We calculated the formation energy, density and mean nearest-neighbour distance of 13 crystals that contain silicon. The method was PBE, and the program was VASP. Unlike the other columns, the mean atomic mass is not computed. It is fixed by the composition.

```
crystal     structure  formation energy (eV/atom)  density (g/cm³)  mean nearest-neighbour distance (Å)  mean atomic mass (u)
BaSc2Si2         P4mm                       −0.35            2.790                                2.787                  56.7
ZrTaSiGe         Pmmm                       −0.34            8.797                                2.672                  93.2
TiNbSi3Ge          C2                       −0.49            5.528                                2.577                  49.6
Hf2WMoSi8        C222                       −0.40            7.980                                2.550                  71.8
Hf2TiNbSi8       Pmm2                       −0.52            6.437                                2.546                  60.2
PtRuSiGe       Pmn2_1                       −0.51           10.910                                2.479                  99.2
NiPtRuSi6        P3m1                       −0.37            6.443                                2.401                  58.2
SnGeSiC          Pmm2                        0.42            5.188                                2.128                  57.9
Si5Sn2C3           Cm                        0.23            4.190                                2.063                  41.4
Si5GeSnC3          Cm                        0.24            4.173                                2.025                  36.8
In2CdSiO6       P-6m2                       −1.50            5.805                                1.959                  46.6
Hf2SiGeO8          Pm                       −2.72            7.524                                1.916                  48.8
Mg2SiGeO6          Cm                       −2.30            4.090                                1.829                  24.5
```

The density of PtRuSiGe is the highest in this set, at 10.910 g/cm³. At the other end, BaSc2Si2 has a density of 2.790 g/cm³. Crystals with a higher density tend to have a higher mean atomic mass. The trend is not strict. Compare Si5Sn2C3 with BaSc2Si2. The density is 4.190 g/cm³ for Si5Sn2C3 and 2.790 g/cm³ for BaSc2Si2. The mean atomic mass, however, is 41.4 u for Si5Sn2C3 and 56.7 u for BaSc2Si2, so that of Si5Sn2C3 is lower. BaSc2Si2 has heavier atoms than Si5Sn2C3 but is still the less dense crystal. This follows entirely from the room its atoms take up. The volume per atom of BaSc2Si2 is 33.736 Å³, while that of Si5Sn2C3 is 16.403 Å³. 3 crystals in the table contain carbon. Their mean density is 4.517 g/cm³. The remaining crystals average 6.630 g/cm³.

These calculations say nothing about whether all the crystals can be made. A few of them exist only on paper.